## Results for crystals of three elements: minimum direct gap, effective electron mass and volume per atom

The table below lists the minimum direct gap, effective electron mass and volume per atom of 11 crystals of three elements, which I calculated with r2SCAN in VASP.

| crystal | structure | minimum direct gap (eV) | electron mass (mₑ) | volume per atom (Å³) |
|---|---|---|---|---|
| K2ZrO3 | Pnma | 4.37 | 0.539 | 17.8 |
| Mg5Se2S3 | I-4m2 | 3.58 | 0.253 | 24.0 |
| K3SbSe4 | R3c | 1.81 | 0.742 | 32.7 |
| Ga7As3P4 | R3m | 1.36 | 0.204 | 21.3 |
| AlB4N5 | R3m | 4.67 | 0.484 | 6.8 |
| CaTlBr3 | cubic perovskite | 4.16 | 0.484 | 35.8 |
| Tl2SeBr6 | Fm-3m | 2.16 | 0.363 | 31.6 |
| CdPbS2 | P-4m2 | 1.69 | 0.375 | 30.3 |
| Be4Te3Se | P-43m | 2.37 | 0.377 | 21.3 |
| Zr3HfS8 | C222 | 0.70 | 0.246 | 23.9 |
| MgZn4O5 | Imm2 | 1.55 | 0.234 | 11.9 |

The smallest effective electron mass belonged to Ga7As3P4 (0.204 mₑ) and the largest effective electron mass to K3SbSe4 (0.742 mₑ). There was a general tendency for a larger minimum direct gap to go with a larger effective electron mass. This did not hold for Mg5Se2S3 compared with K3SbSe4. With a larger minimum direct gap of 3.58 eV against 1.81 eV, Mg5Se2S3 still had a smaller effective electron mass, 0.253 mₑ against 0.742 mₑ.